**Net spin moments per atom of crystals of four elements**

We calculated the net spin moments per atom of 12 crystals of four elements. The method was PBE. The calculations ran in ABINIT. Structure relaxation was done separately, with PBEsol. The mean atomic mass is not a result of the calculations. It follows from the formula.

| crystal | structure | net moment per atom (μB) | mean atomic mass (u) |
|---|---|---|---|
| FeCoNiPt | Pmmm | 1.39 | 92.1 |
| Cr2WMoN4 | Pmm2 | 0.33 | 55.0 |
| Ba2NbVO6 | P4/mmm | 0.16 | 51.5 |
| TaRuSn2O6 | Fm-3m | 0.10 | 61.5 |
| HfTi2TaO8 | Cmmm | 0.08 | 48.6 |
| Zr2TiTaO8 | C2/m | 0.08 | 44.9 |
| HfTi2NbO8 | Cmmm | 0.07 | 41.3 |
| Co2Ni2SiGe | P3m1 | 0.03 | 56.0 |
| TiVCN | P3m1 | 0.00 | 31.2 |
| BaHfFe2O6 | R3 | 0.00 | 52.4 |
| CuH2SO5 | P-1 | 0.00 | 19.7 |
| BaTiFe2O6 | R3 | 0.00 | 39.3 |

The mean net spin moment per atom is 0.06 μB for the 8 crystals that contain oxygen. It is 0.44 μB for the others. The mean atomic mass and the net spin moment per atom tend to rise together. There may be exceptions. Compare BaHfFe2O6 with HfTi2NbO8. BaHfFe2O6 has a mean atomic mass of 52.4 u, HfTi2NbO8 one of 41.3 u. Still, BaHfFe2O6 has a smaller net spin moment per atom, with 0.00 μB against 0.07 μB. Compare Co2Ni2SiGe with Ba2NbVO6. The mean atomic mass is 56.0 u for Co2Ni2SiGe and 51.5 u for Ba2NbVO6. Co2Ni2SiGe thus has the higher mean atomic mass. Its net spin moment per atom is nevertheless smaller, with 0.03 μB versus 0.16 μB. This is another exception.